Films that contain silicon, calculated surface energy relative to the bulk and H2, ionisation energy and electron affinity

Each row gives surface energy relative to the bulk and H2, ionisation energy and electron affinity for one of 16 films that contain silicon. The numbers were calculated with PBEsol, using VASP.

| crystal | crystal structure | film | surface energy against bulk and H2 (J/m²) | ionisation energy (eV) | electron affinity (eV) |
|---|---|---|---|---|---|
| SiGeSn2(11-20) | R3m | 4.3 Å, H-capped | 0.35 | 4.9 | 3.23 |
| Si3GeSn2(100) | Imm2 | 6.2 Å, H-capped | 0.26 | 4.6 | 3.61 |
| Si2Ge3Sn(11-20) | P3m1 | 8.1 Å, H-capped | 0.21 | 4.5 | 3.42 |
| SiSn(10-11) | R-3m | 7.1 Å, H-capped | 0.33 | 4.3 | 4.17 |
| SiGe2Sn(010) | Fmm2 | 14.8 Å, H-capped | 0.42 | 4.3 | 4.07 |
| Si2Sn(100) | I-4m2 | 8.2 Å, H-capped | 0.23 | 4.5 | 3.75 |
| SiGe(11-20) | R-3m | 5.9 Å, H-capped | 0.23 | 4.7 | 3.29 |
| SiGe3(11-20) | P3m1 | 9.9 Å, H-capped | 0.29 | 4.5 | 3.43 |
| Si5C(100) | I-4m2 | 5.4 Å, H-capped | -0.22 | 4.1 | 3.90 |
| SiGe2(11-20) | P3m1 | 4.0 Å, H-capped | 0.25 | 4.9 | 2.88 |
| SiC(10-10) | P6_3mc | 5.3 Å, H-capped | -0.01 | 5.1 | 2.05 |
| Si5Sn(11-20) | P3m1 | 5.9 Å, H-capped | 0.13 | 4.8 | 3.43 |
| SiGe3Sn2(010) | Cm | 4.2 Å, H-capped | 0.32 | 4.9 | 3.18 |
| SiGeSn(100) | Imm2 | 8.3 Å, H-capped | 0.28 | 4.4 | 3.74 |
| Si3Ge2Sn(11-20) | P3m1 | 8.0 Å, H-capped | 0.16 | 4.6 | 3.51 |
| Si3Ge(11-20) | P3m1 | 3.9 Å, H-capped | 0.21 | 5.6 | 2.73 |

In these crystals, surface energy relative to the bulk and H2 and electron affinity do not appear to be related in any clear way. The mean surface energy relative to the bulk and H2 is 0.27 J/m² for the 11 crystals that contain germanium. It is 0.09 J/m² for all other entries.